# Table of bulk modulus, transverse speed of sound and formation energy for crystals of space group Pmn2_1

This table holds 10 crystals of space group Pmn2_1. Its columns give the bulk modulus, transverse speed of sound and formation energy. All values came from PBEsol calculations in GPAW.

```
crystal    bulk modulus (GPa)  transverse speed of sound (km/s)  formation energy (eV/atom)
K2Na2AsCl                  13                               1.7                      −0.830
K2Na2PCl                   15                               2.0                      −0.792
AlInS2                     32                               2.4                      −0.698
AlInSe2                    33                               2.0                      −0.542
Pb2SeS                     53                               1.9                      −0.534
Al2AsP                     80                               3.7                      −0.500
FeTeS                     133                               3.7                      −0.416
RuTeSe                    134                               3.1                      −0.403
FePI                      103                               3.2                      −0.167
OsTeSe                    147                               2.9                      −0.151
```

Among the crystals that contain tellurium, 3 in all, the transverse speed of sound averaged 3.2 km/s. The remaining crystals averaged 2.4 km/s. A higher transverse speed of sound generally went with a higher bulk modulus. This was a tendency, not a strict rule. An exception appeared with Al2AsP. Its transverse speed of sound of 3.7 km/s exceeded the 2.9 km/s of OsTeSe. Its bulk modulus of 80 GPa was nonetheless lower than that of OsTeSe, which was 147 GPa.